Calculated volume per atom and density for crystals of space group I-42m that contain silicon

This table gives calculated volume per atom and density of 6 crystals of space group I-42m that contain silicon. The calculations were done with PBE in VASP. Mean atomic mass follows from the formula alone and is not a result of the calculations.

| crystal | mean atomic mass (u) | volume per atom (Å³) | density (g/cm³) |
|---|---|---|---|
| BeCu2SiS4 | 36.55 | 16.93 | 3.58 |
| Ca4SiSe2 | 49.48 | 40.15 | 2.05 |
| Si | 28.09 | 20.66 | 2.26 |
| HfSiO4 | 45.10 | 10.74 | 6.97 |
| Zr2PdSi4Ge | 59.23 | 16.43 | 5.99 |
| SiO2 | 20.03 | 14.75 | 2.25 |

The highest density belongs to HfSiO4 with 6.97 g/cm³, the lowest density to Ca4SiSe2 with 2.05 g/cm³. A larger volume per atom tends to come with a lower density. BeCu2SiS4 and SiO2 go against this. BeCu2SiS4 has the larger volume per atom (16.93 Å³ against 14.75 Å³), yet its density, 3.58 g/cm³, is higher than that of SiO2, 2.25 g/cm³. The higher density of BeCu2SiS4 comes from the mass of its atoms. They weigh 36.55 u on average, against 20.03 u for SiO2. This more than offsets the larger volume per atom of BeCu2SiS4, because density is mean atomic mass over volume per atom.

With PBE, calculated volumes typically come out slightly large, and the densities correspondingly slightly low.